### Calculated maximum gap near the Fermi level and maximum shift of a host atom of silicon interstitials

For this report I calculated the maximum gap near the Fermi level and maximum shift of a host atom of 7 silicon interstitials, using PBEsol in Quantum ESPRESSO 7.5, and the results are gathered in the table below.

```
crystal    crystal structure                             defect  max. gap near the Fermi level (eV)  max. shift of a host atom (Å)
Si2GeO6                   C2  Si interstitial, cell of 37 atoms                               2.274                          1.691
HfSi4GeN8                I-4  Si interstitial, cell of 29 atoms                               0.514                          1.067
SiPb6O8               P6_3mc  Si interstitial, cell of 31 atoms                               0.694                          0.852
Si3N4                 P6_3/m  Si interstitial, cell of 29 atoms                               1.827                          0.271
SiC                   P6_3mc  Si interstitial, cell of 33 atoms                               0.321                          0.197
Si                   diamond  Si interstitial, cell of 55 atoms                               0.406                          0.111
Si7Ge                  P-43m  Si interstitial, cell of 33 atoms                               0.323                          0.110
```

Looking at the maximum gap near the Fermi level, the two ends of the range are the Si interstitial in Si2GeO6 at 2.274 eV and the Si interstitial in SiC at 0.321 eV. The data suggest that the maximum shift of a host atom tends to increase with the maximum gap near the Fermi level, even if not every crystal follows this. The Si interstitial in Si3N4 goes against this. Its maximum gap near the Fermi level is larger than that of the Si interstitial in HfSi4GeN8 (1.827 eV against 0.514 eV), yet its maximum shift of a host atom is smaller (0.271 Å against 1.067 Å).